**Crystals of space group Fmmm and their calculated mean nearest-neighbour distance, maximum zone-centre phonon frequency without LO shift and formation energy**

The mean nearest-neighbour distance, maximum zone-centre phonon frequency without LO shift and formation energy given here for 18 crystals of space group Fmmm were obtained by calculation, with MACE-MPA-0 as the method and MACE as the code.

```
crystal   mean nearest-neighbour distance (Å)  max. phonon at Γ, no LO shift (cm⁻¹)  formation energy (eV/atom)
AlW2                                   2.6580                                 280.7                      0.0245
FeNi8Pt7                               2.6041                                 240.9                     −0.1066
NbMo2                                  2.7191                                 218.0                     −0.0822
MnSnBi                                 2.9025                                 163.7                      0.0896
TaSbN2O                                2.0729                                 857.5                     −0.8057
In2TeSe                                2.9305                                 205.6                     −0.3781
Mn2Fe3                                 2.4297                                 235.0                      0.0630
AlCuIr                                 2.4925                                 365.8                     −0.1071
GaInTeSe                               2.7422                                 239.3                     −0.4115
Cr2Mo5                                 2.6065                                 266.0                      0.0676
Ta4V                                   2.7410                                 209.2                      0.0347
NbW2                                   2.7487                                 221.0                     −0.0626
MgSnPb                                 3.1124                                 241.8                     −0.0126
FeCo7Ni8                               2.4704                                 278.1                     −0.0057
BaCo2CN                                2.0712                                 682.6                     −0.1019
Ag2W3                                  2.7458                                 146.8                      0.2892
TiTa2Al9                               2.6675                                 373.0                     −0.3602
TiTaN2O                                2.0291                                 978.7                     −1.3608
```

The highest maximum zone-centre phonon frequency without LO shift in this set belongs to TiTaN2O (978.7 cm⁻¹), and the lowest maximum zone-centre phonon frequency without LO shift belongs to Ag2W3 (146.8 cm⁻¹). The two properties tend to move in opposite directions: where the mean nearest-neighbour distance is larger, the maximum zone-centre phonon frequency without LO shift is usually lower. The tendency does not hold for MgSnPb and Ta4V. Here the crystal with the larger mean nearest-neighbour distance is MgSnPb (3.1124 Å against 2.7410 Å), but the maximum zone-centre phonon frequency without LO shift of MgSnPb (241.8 cm⁻¹) is higher than that of Ta4V (209.2 cm⁻¹). Another case that does not follow the tendency involves TiTa2Al9 and Mn2Fe3. The mean nearest-neighbour distance of TiTa2Al9 is larger (2.6675 Å against 2.4297 Å), but its maximum zone-centre phonon frequency without LO shift of 373.0 cm⁻¹ is higher than that of Mn2Fe3, which is 235.0 cm⁻¹.

Some of these crystals exist only on paper, and calculations like these cannot show whether all of them can be made.